### Data brief: maximum atomic spin moment and maximum gap near the Fermi level of point defects in crystals that contain nitrogen

The maximum atomic spin moment and maximum gap near the Fermi level of 12 point defects in crystals that contain nitrogen were computed at the LDA level with Quantum ESPRESSO. The table below gives the results. The crystal structures had been relaxed with r2SCAN before these calculations.

| crystal | crystal structure | defect | max. spin moment of an atom (μB) | max. gap near the Fermi level (eV) |
|---|---|---|---|---|
| SiGe5N8 | I-4 | Ge vacancy (site 1 of 2), cell of 27 atoms | 0.50 | 1.59 |
| AlN | wurtzite | 6.25% C | 0.33 | 3.58 |
| Al2GaB3N6 | P31m | B vacancy, cell of 35 atoms | 0.24 | 3.73 |
| Sr2SiCN4 | C2/m | Sb-doped, cell of 32 atoms | 0.21 | 1.05 |
| B6PN5 | R3 | O-doped, cell of 48 atoms | 0.19 | 2.91 |
| Hf3N4 | I-43d | N interstitial, cell of 29 atoms | 0.14 | 0.94 |
| Si3Ge3N8 | Imm2 | B-doped, cell of 28 atoms | 0.14 | 1.54 |
| AlBN2 | R3m | N vacancy (next to 1 B), cell of 27 atoms | 0.13 | 2.03 |
| SiGeN2O | Cc | 16.7% Ga | 0.12 | 3.54 |
| ScAlN2 | P4/mmm | Al vacancy, cell of 31 atoms | 0.08 | 0.55 |
| Ba2H3NO6 | P-62m | K-doped, cell of 24 atoms | 0.05 | 2.90 |
| BN | – | S-doped, sheet, cell of 32 atoms | 0.05 | 2.99 |

AlN with 6.25% C and SiGeN2O with 16.7% Ga had nearly the same maximum gap near the Fermi level (3.58 eV and 3.54 eV) but clearly different maximum atomic spin moments (0.33 μB and 0.12 μB). No clear relation between the maximum gap near the Fermi level and the maximum atomic spin moment appeared in this table.